# Calculated band gaps: crystals that contain silicon

The table below lists the band gaps of 8 crystals that contain silicon, calculated with PBEsol in CP2K. Before these calculations, the structures had been relaxed with another method, r2SCAN. Unlike the other columns, the mean atomic mass comes straight from the formula and not from the calculations.

| crystal | structure | mean atomic mass (u) | band gap (eV) |
|---|---|---|---|
| Pt4SiGe | P-6m2 | 147 | 0.0 |
| IrRuSi2 | P4/mmm | 87 | 0.0 |
| SiBi12O20 | I23 | 87 | 2.3 |
| W3MoSi8 | Cmmm | 73 | 0.0 |
| NbSi2 | P6_222 | 50 | 0.0 |
| HfSi2N4 | Imma | 42 | 0.5 |
| MgCdSi4Sn2O12 | C2 | 34 | 3.3 |
| SiO2 | P3_221 | 20 | 6.4 |

If you compare the band gap and the mean atomic mass column, you will see that a larger band gap mostly goes with a lower mean atomic mass. Not every pair fits. Take SiBi12O20 (band gap 2.3 eV, mean atomic mass 87 u) and NbSi2 (band gap 0.0 eV, mean atomic mass 50 u): SiBi12O20 has the larger band gap, yet its mean atomic mass is higher. Among the crystals in the table, 3 contain oxygen. Their mean band gap is 4.0 eV, compared with 0.1 eV for all others.

Keep in mind that PBEsol usually gives band gaps that are smaller than measured.